This page collects the band gaps of 9 crystals of space group Cm, as calculated with HSE06@PBE in GPAW. For the structures, we used geometries relaxed with r2SCAN. No calculation is needed for the mean atomic mass, which is fixed by the chemical formula.

```
crystal     mean atomic mass (u)  band gap (eV)
ZnCdTe2                   108.25          1.624
Zn3HgSe4                   89.08          1.403
Cd5HgSeS5                  83.49          1.535
ZnCd5SeS5                  72.23          1.928
Ga5InP6                    54.11          2.148
Al3InAsP3                  45.45          2.176
HfAlGaMoO8                 41.59          3.505
MgZn7O8                    38.12          2.858
Al5AsP4                    33.37          2.192
```

The mean atomic mass and the band gap run roughly against each other in this table, in that a higher mean atomic mass usually comes with a smaller band gap. One exception is HfAlGaMoO8 against Al5AsP4: HfAlGaMoO8 has the higher mean atomic mass (41.59 u against 33.37 u), yet its band gap is larger, at 3.505 eV compared with 2.192 eV.

The band gap is largest for HfAlGaMoO8 and smallest for Zn3HgSe4, at 3.505 eV and 1.403 eV respectively. The 3 crystals that contain selenium have a mean band gap of 1.622 eV, compared with 2.417 eV for the rest.